What follows is a table of 9 crystals of space group P2/m with their Young's modulus, formation energy and minimum optical phonon frequency, each value calculated with MACE-MPA-0 in MACE.

<table>
<tr><th>crystal</th><th>Young's modulus (GPa)</th><th>formation energy (eV/atom)</th><th>min. optical phonon at Γ (cm⁻¹)</th></tr>
<tr><td>Ti2FeMo</td><td>172.0</td><td>−0.08</td><td>148.40</td></tr>
<tr><td>Al8CoNi4Ag</td><td>182.2</td><td>−0.48</td><td>109.46</td></tr>
<tr><td>CoCu2Pt</td><td>185.7</td><td>−0.01</td><td>78.12</td></tr>
<tr><td>ZrNb5</td><td>71.6</td><td>0.03</td><td>69.43</td></tr>
<tr><td>Zr2TiSnTe8</td><td>20.1</td><td>−0.65</td><td>22.42</td></tr>
<tr><td>ZnSnPb2Te4</td><td>37.6</td><td>−0.31</td><td>−48.58</td></tr>
<tr><td>HfTiNb2N4</td><td>310.9</td><td>−1.39</td><td>−74.95</td></tr>
<tr><td>NaCrWS4</td><td>54.8</td><td>−0.70</td><td>−107.22</td></tr>
<tr><td>KLaZrTiO6</td><td>222.1</td><td>−3.20</td><td>−237.09</td></tr>
</table>

The minimum optical phonon frequency follows the formation energy fairly well, in the sense that crystals whose formation energy is higher mostly have a higher minimum optical phonon frequency too. Not every pair fits, though. ZrNb5 has a formation energy of 0.03 eV/atom and Ti2FeMo one of −0.08 eV/atom, so ZrNb5 is the one with the higher formation energy, and still its minimum optical phonon frequency of 69.43 cm⁻¹ is lower than the 148.40 cm⁻¹ of Ti2FeMo. When you go through the phonon frequencies in the table, keep in mind that a negative number marks an imaginary mode, which means this form of the structure is not stable.